### Crystals that contain tungsten: density of states near the Fermi level and maximum atomic spin moment

Below are 6 crystals that contain tungsten. Their density of states near the Fermi level and maximum atomic spin moment come from calculations with PBE in VASP. We did not calculate the mean atomic mass. It comes directly from the formula of each crystal.

```
crystal	structure	DOS within 0.2 eV of the Fermi level (states/eV per atom)	mean atomic mass (u)	max. spin moment of an atom (μB)
MnFeW4B4	P4/m	0.42	88.9	1.8
AlCo2W	Heusler	1.04	82.2	0.9
Mn2AlW	Heusler	0.74	80.2	0.6
Co4WMo3	P-6m2	1.07	88.4	0.5
TaCo4W	F-43m	1.63	100.1	0.3
AlCu2W	Heusler	1.15	84.5	0.0
```

Crystals with a larger maximum atomic spin moment mostly have a lower density of states near the Fermi level. This is a trend, not a strict rule. The trend does not hold for AlCo2W and Mn2AlW. AlCo2W has a maximum atomic spin moment of 0.9 μB and Mn2AlW one of 0.6 μB. Still, the density of states near the Fermi level of AlCo2W is higher: 1.04 states/eV per atom against 0.74 states/eV per atom. Of the crystals in the table, 3 contain cobalt. On average, their density of states near the Fermi level is 1.25 states/eV per atom. For the remaining ones it is 0.77 states/eV per atom. TaCo4W has the highest density of states near the Fermi level in the table, at 1.63 states/eV per atom. MnFeW4B4 has the lowest density of states near the Fermi level, at 0.42 states/eV per atom.